**Minimum direct gap and mean nearest-neighbour distance for a set of crystals of space group P-6m2**

For 9 crystals of space group P-6m2, the minimum direct gap and mean nearest-neighbour distance were calculated with PBEsol, using VASP, and the results are collected in the following table.

```
crystal     minimum direct gap (eV)  mean nearest-neighbour distance (Å)
LuGaIn2O6                       1.5                                 2.07
Sc3AlN4                         1.6                                 2.09
Pb6SeS5                         1.2                                 2.89
MoN2                            1.3                                 1.62
GeSnO4                          2.0                                 1.77
ScGaIn2O6                       2.0                                 2.03
ScAlCu2O4                       2.1                                 1.88
La2BeAs2Te                      1.4                                 2.57
Ca2BrCl3                        4.0                                 2.66
```

The mean nearest-neighbour distance and the minimum direct gap appear to vary independently of each other in this set. The largest mean nearest-neighbour distance in the table is found for Pb6SeS5, at 2.89 Å, and the smallest mean nearest-neighbour distance for MoN2, at 1.62 Å.